**Crystals of space group P4/mmm that contain sulfur compared by density, lattice parameter a and minimum direct gap**

Here we compare density, lattice parameter a and minimum direct gap for 8 crystals of space group P4/mmm that contain sulfur. The values come from calculations with r2SCAN+rVV10, run in VASP 6.6.1. The mean atomic mass is not a calculated result. It follows from the formula.

```
crystal	mean atomic mass (u)	density (g/cm³)	a (Å)	minimum direct gap (eV)
Cd2SO	68.2	6.79	3.641	1.520
Pb2SeS	131.4	7.93	4.269	0.441
Ca2SO	32.1	2.82	3.763	2.720
Mg2SO	24.2	2.94	3.395	3.982
Pb4Se3S	137.2	8.03	4.311	0.524
Sr2SO	55.8	4.06	4.010	2.562
Ba2SO	80.7	4.86	4.272	1.924
Mg2SeS	39.9	3.52	3.763	2.901
```

Pb4Se3S has the largest lattice parameter a in the table, at 4.311 Å. Mg2SO has the smallest lattice parameter a, at 3.395 Å. Lattice parameter a and mean atomic mass tend to move together. Where the lattice parameter a is larger, the mean atomic mass is mostly higher. Ca2SO goes against this. Its lattice parameter a is larger than that of Cd2SO, 3.763 Å against 3.641 Å. Yet its mean atomic mass is lower: 32.1 u against 68.2 u. Split the table in two. The 3 crystals that contain selenium average 4.114 Å in lattice parameter a, the others 3.816 Å. Pb2SeS and Ba2SO have nearly the same lattice parameter a, 4.269 Å and 4.272 Å. Their mean atomic mass differs clearly: 131.4 u against 80.7 u. Consider the series Mg2SO 3.395 Å, Ca2SO 3.763 Å, Sr2SO 4.010 Å, Ba2SO 4.272 Å. One element moves down a group, and the lattice parameter a increases each time.